## The band gaps of crystals that contain scandium from calculations

In this section we compare 11 crystals that contain scandium. With PW91 in SIESTA 5.4.2, we calculate their band gaps, which the table lists. For the geometry, we rely on a prior relaxation with PBE. The column for mean atomic mass needs no calculation, since the formula alone determines it.

| crystal | mean atomic mass (u) | band gap (eV) |
|---|---|---|
| MgSc2Si2O8 (P-3c1) | 23 | 4.85 |
| Sc2Se3 (Pnma) | 65 | 0.26 |
| ScAlN2 (Pmmn) | 25 | 0.88 |
| Sc2Ni2Sn (P4/mbm) | 65 | 0.00 |
| ScTiN2 (Pmmn) | 30 | 0.00 |
| ScNbSi2 (Pmc2_1) | 49 | 0.00 |
| NaScHf2O6 (I-42m) | 52 | 3.08 |
| YScInN3 (P-3m1) | 48 | 0.59 |
| ScPb2BiO6 (P4/mmm) | 76 | 0.00 |
| Sc2Pt3Si2 (Pbam) | 104 | 0.00 |
| ScAlO3 (R-3c) | 24 | 3.93 |

The 4 crystals that contain oxygen have a mean band gap of 2.96 eV, while the others average 0.25 eV. Crystals with a larger band gap tend to have a lower mean atomic mass. Sc2Se3 does not follow this trend. Its band gap is larger than that of ScTiN2 (0.26 eV against 0.00 eV), but its mean atomic mass is higher (65 u against 30 u). Likewise, NaScHf2O6 does not follow the tendency when we compare it with YScInN3. Its band gap is larger, 3.08 eV against 0.59 eV, but its mean atomic mass is higher, 52 u against 48 u.